Crystals of space group R-3m that contain sulfur, calculated lattice parameter a and density

For 9 crystals of space group R-3m that contain sulfur, the table lists lattice parameter a and density as calculated at the PW91 level in SIESTA. The mean atomic mass column comes from the formula alone, not from the calculations.

```
crystal   a (Å)  mean atomic mass (u)  density (g/cm³)
Ir3Sn2S2  5.778                125.46           11.107
Pb2SeS    4.341                131.36            7.537
Pb4SeS3   4.299                125.49            7.427
Sn2SeS    4.239                 87.11            5.373
Hg2SeS    4.023                128.05            9.172
Cd2SeS    3.973                 83.96            6.278
Ge2SeS    3.963                 64.07            4.836
Mg6ZnS7   3.708                 31.12            2.870
In2SN     3.653                 68.93            6.437
```

- I find the largest value of lattice parameter a for Ir3Sn2S2, 5.778 Å, and the smallest for In2SN, 3.653 Å.
- On the whole, the lattice parameter a rises with the mean atomic mass, though not for every pair.
- Hg2SeS goes against this. Its mean atomic mass is higher than that of Ir3Sn2S2 (128.05 u against 125.46 u), yet its lattice parameter a is smaller (4.023 Å against 5.778 Å).